Calculated defect formation energy and maximum shift of a host atom of point defects in crystals that contain indium

Table 1 lists the defect formation energy and maximum shift of a host atom of 9 point defects in crystals that contain indium. I calculated all values with PET-OMat-S in UPET.

```
crystal      crystal structure                                               defect  defect formation energy (eV)  max. shift of a host atom (Å)
InSbSe3                      –           Sb-on-In antisite, sheet, cell of 20 atoms                          0.51                           0.11
Ga2In3Sb2P3                R3m    In-on-Ga antisite (site 1 of 2), cell of 30 atoms                         -0.01                           0.14
GaIn3P4                    R3m     In-on-P antisite (site 2 of 4), cell of 32 atoms                          2.07                           0.21
InCu7O4                   P2/m           Cu vacancy (site 4 of 4), cell of 23 atoms                         -0.13                           0.30
Ga3In3AsP5                P3m1            P vacancy (site 4 of 5), cell of 35 atoms                          2.00                           0.31
In2AsP                     R3m                    In interstitial, cell of 33 atoms                          2.20                           0.33
Ga4In2AsP5                  Pm            P vacancy (site 5 of 5), cell of 23 atoms                          2.28                           0.41
Al2InSb3                 I-4m2                     H interstitial, cell of 31 atoms                          1.02                           0.49
Al4InCuS8                  R3m  S vacancy (next to 3 Al and 1 In), cell of 27 atoms                          2.77                           1.38
```

Of the crystals in the table, the S vacancy in Al4InCuS8 has the highest defect formation energy, 2.77 eV, and the Cu vacancy in InCu7O4 has the lowest, -0.13 eV. The maximum shift of a host atom and the defect formation energy broadly go together in this table. A larger maximum shift of a host atom usually comes with a higher defect formation energy. I find a departure from this tendency in the Cu vacancy in InCu7O4 and the Sb-on-In antisite in InSbSe3. The maximum shift of a host atom is 0.30 Å for the Cu vacancy in InCu7O4 and 0.11 Å for the Sb-on-In antisite in InSbSe3, so it is larger for the Cu vacancy in InCu7O4, yet the defect formation energy of the Cu vacancy in InCu7O4, -0.13 eV, is lower than the 0.51 eV of the Sb-on-In antisite in InSbSe3. A further exception is found for the H interstitial in Al2InSb3 and the In-on-P antisite in GaIn3P4: the H interstitial in Al2InSb3 has the larger maximum shift of a host atom (0.49 Å against 0.21 Å), yet its defect formation energy of 1.02 eV is lower than the 2.07 eV of the In-on-P antisite in GaIn3P4. Of the crystals in the table, 3 contain antimony. Their defect formation energy averages 0.51 eV, against 1.86 eV for all others.

The reported defect energies apply to neutral defects and use the pure elements as the source and sink of atoms.